### Computed surface energy, density of states near the Fermi level and maximum atomic spin moment of films with (100) faces

The table lists 9 films with (100) faces. For each one it gives the surface energy, density of states near the Fermi level and maximum atomic spin moment. All values were calculated with PBE in GPAW.

| crystal | crystal structure | film | surface energy (J/m²) | DOS within 0.2 eV of the Fermi level (states/eV per atom) | max. spin moment of an atom (μB) |
|---|---|---|---|---|---|
| MnGeSn(100) | P4/nmm | 4.3 Å | 0.734 | 0.6 | 3.4 |
| FeCoN(100) | Pmn2_1 | 7.0 Å | 1.590 | 1.0 | 2.4 |
| CrFeBP(100) | Pmn2_1 | 5.1 Å | 1.647 | 0.6 | 2.0 |
| Ni3Cu(100) | I4/mmm | 7.1 Å | 2.046 | 1.5 | 0.7 |
| VO2(100) | rutile | 6.9 Å | 0.546 | 0.4 | 1.5 |
| NbVO4(100) | Imm2 | 6.0 Å | 0.404 | 0.3 | 1.6 |
| Co3Ag(100) | I4/mmm | 3.7 Å | 1.425 | 1.1 | 1.8 |
| CaMnSi(100) | P4/nmm | 9.8 Å | 1.247 | 0.8 | 2.5 |
| CrMoO4(100) | Cmmm | 13.0 Å | 0.904 | 0.4 | 2.5 |

At the top for surface energy stands Ni3Cu(100), with 2.046 J/m². At the bottom stands NbVO4(100), with 0.404 J/m². Sort the crystals by surface energy, and the density of states near the Fermi level mostly climbs along with it. Not every crystal fits. CrFeBP(100) has a higher surface energy than Co3Ag(100), 1.647 J/m² against 1.425 J/m². Yet its density of states near the Fermi level is lower, 0.6 states/eV per atom against 1.1 states/eV per atom.